**Density of states near the Fermi level and outward shift of the neighbours of point defects in crystals that contain germanium**

The density of states near the Fermi level and outward shift of the neighbours given here for 12 point defects in crystals that contain germanium were calculated, with PBEsol as the method and Quantum ESPRESSO as the code.

\begin{tabular}{lrrrr}
\hline
crystal & crystal structure & defect & DOS within 0.4 eV of the Fermi level (states/eV per atom) & mean outward shift of neighbours (Å) \\
\hline
Si3Ge2C & I-4m2 & C vacancy, cell of 29 atoms & 0.2 & -0.03 \\
SiGeSn2 & P3m1 & Sn vacancy (next to 1 Ge and 3 Si), cell of 31 atoms & 0.3 & -0.73 \\
Pt2SiGe & P4mm & Si-on-Ge antisite, cell of 32 atoms & 0.2 & -0.05 \\
Si3Ge3C2 & P3m1 & Ge vacancy (next to 1 C), cell of 31 atoms & 0.1 & 0.16 \\
Li2AuGe & F-43m & Au vacancy, cell of 31 atoms & 0.3 & -0.12 \\
W3Si4Ge2 & Fmm2 & Si vacancy (next to 5 Si and 5 W), cell of 26 atoms & 0.3 & -0.01 \\
Si4GeC3 & Pmm2 & Ge vacancy, cell of 31 atoms & 0.1 & -0.23 \\
W2MoSi4Ge2 & Fmm2 & Ge-on-Si antisite (next to 4 Ge, 1 Mo, 1 Si and 4 W), cell of 27 atoms & 0.2 & 0.02 \\
SiGe2C & P-4m2 & Si-on-C antisite, cell of 32 atoms & 0.1 & 0.31 \\
TiPdGe & P-62m & Pd-on-Ge antisite (next to 6 Pd and 3 Ti), cell of 27 atoms & 0.7 & 0.02 \\
WMo2Ge6 & C2/m & Mo-on-Ge antisite (next to 5 Ge and 5 Mo), cell of 27 atoms & 0.3 & -0.02 \\
NbW2Si5Ge & Cm & Ge-on-W antisite (next to 2 Ge and 8 Si), cell of 27 atoms & 0.3 & 0.09 \\
\hline
\end{tabular}

The outward shift of the neighbours does not follow the density of states near the Fermi level in any clear way in this set. At the top of the range in outward shift of the neighbours sits the Si-on-C antisite in SiGe2C with 0.31 Å, and at the bottom the Sn vacancy in SiGeSn2 with -0.73 Å.